This table collects calculated minimum direct gap, mean nearest-neighbour distance and density for 9 crystals that contain arsenic, obtained with r2SCAN in VASP. Unlike the other columns, the mean atomic mass comes directly from the formula, not from the calculations.

```
crystal,structure,minimum direct gap (eV),mean nearest-neighbour distance (Å),density (g/cm³),mean atomic mass (u)
MgBe2As2,P-3m1,2.87,2.39,4.02,38.4
Al5AsP4,Imm2,1.76,2.38,2.65,33.4
PdPtAs4,P-1,0.81,2.43,8.32,100.2
AlIn6As5P2,Cm,0.62,2.55,5.10,82.3
NaZn4As3,P4/mmm,0.45,2.63,5.10,63.7
ZnSnAs2,I-42d,0.33,2.51,5.48,83.5
In5As4P,Imm2,0.24,2.61,5.38,90.5
In6As5P,Pm,0.21,2.62,5.41,91.2
CaYAsS,P4/mmm,0.16,2.88,4.07,59.0
```

The largest minimum direct gap in the table belongs to MgBe2As2 (2.87 eV), the smallest to CaYAsS (0.16 eV). The mean nearest-neighbour distance generally runs against the minimum direct gap: a larger minimum direct gap mostly comes with a smaller mean nearest-neighbour distance. NaZn4As3 has a larger minimum direct gap than In5As4P (0.45 eV against 0.24 eV), yet its mean nearest-neighbour distance is larger: 2.63 Å against 2.61 Å.